# Calculated density of states near the Fermi level and work function of films with (111) faces

Here are 11 films with (111) faces with their density of states near the Fermi level and work function. Every value was computed with PBE, and the runs were done in Quantum ESPRESSO. Structural relaxation was done in a separate step with PBEsol, ahead of these calculations.

\begin{tabular}{lrrrr}
\hline
crystal & crystal structure & film & DOS within 0.2 eV of the Fermi level (states/eV per atom) & work function (eV) \\
\hline
Au(111) & fcc & 7.1 Å & 0.31 & 5.148 \\
Fe3Pt(111) & Cu3Au type & 8.5 Å & 1.16 & 4.915 \\
La3Mg(111) & – & 12 Å, La at the surface & 1.44 & 3.126 \\
Ru3Sb(111) & Cu3Au type & 9.0 Å & 1.62 & 4.447 \\
VNi2Si3(111) & – & 12 Å, V at the surface & 0.59 & 3.881 \\
Ni2CuSi3(111) & – & 12 Å, Cu at the surface & 0.33 & 4.163 \\
Al3Ag(111) & Cu3Au type & 4.7 Å & 0.65 & 4.237 \\
LaInPb2(111) & – & 8 Å, Pb at the surface & 0.50 & 3.611 \\
NiSi2(111) & – & 12 Å, Si at the surface & 0.30 & 4.549 \\
Rh2P(111) & antifluorite & 19.0 Å & 0.34 & 4.636 \\
Ir(111) & fcc & 15.5 Å & 1.02 & 5.442 \\
\hline
\end{tabular}

In this table, the density of states near the Fermi level and the work function show no clear relation to each other. Ir(111) stands out with the largest work function in the table (5.442 eV), and La3Mg(111) has the smallest work function (3.126 eV).